## Films that contain cadmium: calculated mean nearest-neighbour distance and surface energy

For 10 films that contain cadmium, the mean nearest-neighbour distance and surface energy given below were obtained from PET-OMat-S calculations performed with UPET.

```
crystal,crystal structure,film,mean nearest-neighbour distance (Å),surface energy (J/m²)
ZnCd4Te5(100),Imm2,4.6 Å,2.721,0.2
ZnCd3Te2Se2(010),Cm,11.1 Å,2.618,0.2
ZnCdSeS(11-20),R3m,6.0 Å,2.441,0.3
CdSe(110),zinc blende,8.7 Å,2.633,0.3
CdPb3S4(11-20),R-3m,10.2 Å,2.677,0.3
Na2CdSnSe4(010),C2/m,6.0 Å,2.681,0.3
SrCd2As2(10-11),P-3m1,6.8 Å,2.788,0.3
Cd2Ni3Sn2(001),C2/m,9.8 Å,2.564,0.8
Al4CdPt(11-20),R-3m,4.3 Å,2.553,0.9
Ti2Cd(110),I4/mmm,6.1 Å,2.832,1.5
```

The mean nearest-neighbour distance is largest for Ti2Cd(110) (2.832 Å) and smallest for ZnCdSeS(11-20) (2.441 Å). In the present data, the mean nearest-neighbour distance gives no reliable indication of the surface energy.